A table of densities of states at the Fermi level for crystals that contain gallium

The following table gives calculated values for the densities of states at the Fermi level of 9 crystals that contain gallium. The calculations were carried out in GPAW with PBE. These calculations start from crystal structures that had been relaxed with PBEsol. The mean atomic mass given in the table is not a result of the calculations. It follows directly from the chemical formula.

```
crystal  structure  mean atomic mass (u)  DOS at the Fermi level (states/eV per atom)
Li2Ga        P-62m                  27.9                                         0.28
CaGa2         R-3m                  59.8                                         0.65
CaGa2     I4_1/amd                  59.8                                         0.51
Ga3As2N       P3m1                  62.2                                         0.12
ZnGa2Ni      P-3m1                  65.9                                         0.50
GaInAsN       P3m1                  68.4                                         0.33
GaPd2        P-62m                  94.2                                         0.38
GaAg2        P-62m                  95.2                                         0.29
GaHg2        P-62m                 157.0                                         0.37
```

The density of states at the Fermi level ranges from 0.12 states/eV per atom for Ga3As2N to 0.65 states/eV per atom for CaGa2 (R-3m). The mean atomic mass does not follow the density of states at the Fermi level in any clear way here.